# Crystals of space group R3 that contain oxygen: band gaps

The calculations used LDA as implemented in FLEUR. They were carried out for 11 crystals of space group R3 that contain oxygen. The table gives the resulting band gaps. Each crystal structure was first relaxed with PBEsol. The present values were calculated afterwards. The mean atomic mass depends only on the formula. It is not an output of the calculations.

| crystal | mean atomic mass (u) | band gap (eV) |
|---|---|---|
| La5YO9 | 62 | 3.80 |
| HfZn2SnO6 | 52 | 2.65 |
| ZnCdSn2O6 | 51 | 1.18 |
| HfZn2GeO6 | 48 | 3.04 |
| HfZn2SiO6 | 43 | 3.49 |
| Li2TaNbO6 | 38 | 3.46 |
| MgCdGe2O6 | 38 | 2.45 |
| AlGa2InO6 | 38 | 2.66 |
| Al3InO6 | 29 | 3.62 |
| Na5Li3HfO6 | 27 | 3.07 |
| Mg2TiGeO6 | 27 | 3.03 |

- The largest band gap in the table belongs to La5YO9, with 3.80 eV. The smallest belongs to ZnCdSn2O6, with 1.18 eV.
- Sorting the crystals by mean atomic mass does not put them in any clear order of band gap.
- Compare HfZn2SnO6 with ZnCdSn2O6. Their mean atomic masses nearly match, 52 u against 51 u. Their band gaps, 2.65 eV and 1.18 eV, are clearly apart.